# Table of minimum direct gaps for crystals of four elements

Here you find calculated minimum direct gaps for 6 crystals of four elements. The method is revPBE+SOC, and the program is GPAW 26.7.0. Structure relaxation was a separate step. It used another method, PBEsol. Note the difference: the mean atomic mass is not computed. It is fixed by the formula.

| crystal | structure | minimum direct gap (eV) | mean atomic mass (u) |
|---|---|---|---|
| Al4SbAs2P | P3m1 | 0.38 | 51.31 |
| AlGaInAs3 | Pmm2 | 0.46 | 72.72 |
| YScGaN3 | P3m1 | 1.82 | 40.93 |
| Mg2Zn2SeS3 | P3m1 | 2.07 | 44.32 |
| AlGaInP3 | Pmm2 | 1.39 | 50.74 |
| KYMgN2 | P-4m2 | 1.63 | 36.06 |

As a rule, a higher mean atomic mass comes with a smaller minimum direct gap. There may be exceptions. Compare Mg2Zn2SeS3 (mean atomic mass 44.32 u, minimum direct gap 2.07 eV) with KYMgN2 (mean atomic mass 36.06 u, minimum direct gap 1.63 eV). Mg2Zn2SeS3 has the higher mean atomic mass, yet the larger minimum direct gap. Of all crystals in the table, Mg2Zn2SeS3 has the largest minimum direct gap (2.07 eV). Al4SbAs2P has the smallest minimum direct gap (0.38 eV).